This brief covers 7 crystals of space group R-3c that contain oxygen. Their density, lattice parameter c and mean nearest-neighbour distance were calculated with WC, run in Quantum ESPRESSO.

| crystal | density (g/cm³) | c (Å) | mean nearest-neighbour distance (Å) |
|---|---|---|---|
| NiBiO3 | 9.609 | 12.72 | 2.017 |
| ScBO3 | 3.465 | 15.22 | 1.530 |
| LaAlO3 | 6.534 | 13.08 | 2.021 |
| ScAlO3 | 4.211 | 12.46 | 1.915 |
| LiBiO3 | 7.251 | 14.24 | 1.957 |
| Al2O3 | 3.927 | 13.04 | 1.865 |
| InBO3 | 5.510 | 15.44 | 1.538 |

Of all the entries, LaAlO3 has the largest mean nearest-neighbour distance, at 2.021 Å. The smallest mean nearest-neighbour distance, 1.530 Å, is found for ScBO3. As a tendency, a larger mean nearest-neighbour distance goes with a higher density. Compare LaAlO3 with NiBiO3: the mean nearest-neighbour distance is 2.021 Å against 2.017 Å, so larger for LaAlO3, while the density of LaAlO3 is lower, 6.534 g/cm³ against 9.609 g/cm³.